The numbers in this table are calculated, not measured: minimum direct gaps for 9 crystals of space group R3m, from LDA runs in Quantum ESPRESSO. The structures used here were relaxed with PBE+D3(BJ) first. The mean atomic mass doesn't depend on the calculations at all. It follows from the formula.

```
crystal,mean atomic mass (u),minimum direct gap (eV)
Zn2AsI,83.15,0.2
Ga4TeSe2S,74.56,0.4
GaInSeS,73.89,0.6
GeSiC2,31.18,1.2
W2SeS3,90.47,1.4
AlGaO3,28.94,1.9
ZrHfN2Cl2,61.44,2.2
ScAlO3,23.99,3.0
H6CNF,5.67,6.4
```

The minimum direct gap of H6CNF is largest in the table at 6.4 eV, while that of Zn2AsI is smallest at 0.2 eV. There is a general tendency for a higher mean atomic mass to come with a smaller minimum direct gap. Not every pair follows it. For W2SeS3 the mean atomic mass is 90.47 u and for Ga4TeSe2S it is 74.56 u, but the minimum direct gap of W2SeS3 (1.4 eV) is larger than that of Ga4TeSe2S (0.4 eV). On average, the minimum direct gap is 0.8 eV for the 3 crystals that contain selenium and 2.5 eV for the others.